**Computed minimum direct gaps across crystals of space group P3m1 that contain chlorine**

Here we compare minimum direct gaps for 10 crystals of space group P3m1 that contain chlorine. The values come from calculations with HSE06@PBE, run in GPAW. Structure relaxation was done separately, with PBE+D3(BJ). The calculations do not give the mean atomic mass. It follows directly from the formula.

| crystal | minimum direct gap (eV) | mean atomic mass (u) |
|---|---|---|
| SnNCl | 1.92 | 56.1 |
| Li4I3Cl | 5.29 | 55.5 |
| Mg2BrCl3 | 5.78 | 39.1 |
| Zn2BrCl3 | 4.43 | 52.8 |
| CaClF | 6.74 | 31.5 |
| ZrPCl | 2.78 | 52.5 |
| Ag4I3Cl | 2.04 | 106.0 |
| Cd2BrCl3 | 4.00 | 68.5 |
| Ca2BrCl3 | 6.53 | 44.4 |
| In4I3Cl | 1.84 | 109.4 |

Mean atomic mass and minimum direct gap tend to move in opposite directions. Where the mean atomic mass is higher, the minimum direct gap is mostly smaller. Li4I3Cl goes against this. Its mean atomic mass is higher than that of ZrPCl, 55.5 u against 52.5 u. Yet its minimum direct gap is larger: 5.29 eV against 2.78 eV. Of all the crystals here, CaClF has the largest minimum direct gap. Its value is 6.74 eV. The smallest minimum direct gap is that of In4I3Cl, 1.84 eV. A similar mean atomic mass does not mean a similar minimum direct gap. SnNCl and Li4I3Cl show this: 56.1 u and 55.5 u, but 1.92 eV and 5.29 eV. Of the crystals listed, 4 contain bromine. On average their minimum direct gap is 5.19 eV, against 3.44 eV for the rest.